Calculated values for ruthenium vacancies, maximum shift of a host atom, outward shift of the neighbours and defect formation energy

The following table gives calculated maximum shift of a host atom, outward shift of the neighbours and defect formation energy for 11 ruthenium vacancies. The calculations used PET-OMAD-S and were carried out in UPET.

| crystal | crystal structure | defect | max. shift of a host atom (Å) | mean outward shift of neighbours (Å) | defect formation energy (eV) |
|---|---|---|---|---|---|
| Ru3Mo | P6_3/mmc | Ru vacancy, cell of 23 atoms | 0.024 | 0.0 | 2.82 |
| TaRuN | P4/nmm | Ru vacancy, cell of 23 atoms | 0.038 | 0.0 | 1.23 |
| Ru6WMo | P-6m2 | Ru vacancy (site 2 of 2), cell of 23 atoms | 0.025 | 0.0 | 2.94 |
| AlRu | P4/mmm | Ru vacancy, −2.4% biaxial strain in the (001) plane, cell of 31 atoms | 0.020 | 0.0 | 0.05 |
| RuSi | P2_13 | Ru vacancy, cell of 31 atoms | 0.167 | -0.1 | -0.04 |
| AlGa5Ru6 | Pmmm | Ru vacancy (next to 8 Ga), cell of 23 atoms | 0.033 | 0.0 | 0.23 |
| Al2CuRu | Amm2 | Ru vacancy (next to 8 Al, 3 Cu and 3 Ru), cell of 23 atoms | 0.092 | 0.0 | 1.81 |
| Ru4SiGe3 | R3 | Ru vacancy (next to 6 Ge, 6 Ru and 1 Si), cell of 31 atoms | 0.206 | -0.1 | 0.70 |
| Ru | fcc | Ru vacancy, cell of 26 atoms | 0.024 | 0.0 | 2.72 |
| RuW | WC type | Ru vacancy, cell of 35 atoms | 0.052 | 0.0 | 3.34 |
| AlGaRu2 | P4/mmm | Ru vacancy, cell of 31 atoms | 0.018 | 0.0 | 0.83 |

The maximum shift of a host atom spans a range from 0.018 Å for the Ru vacancy in AlGaRu2 up to 0.206 Å for the Ru vacancy in Ru4SiGe3. In most rows, a larger outward shift of the neighbours is paired with a smaller maximum shift of a host atom. Treat this as a tendency, not a rule.

The defects are neutral, and their energies are for atoms exchanged with the pure elements.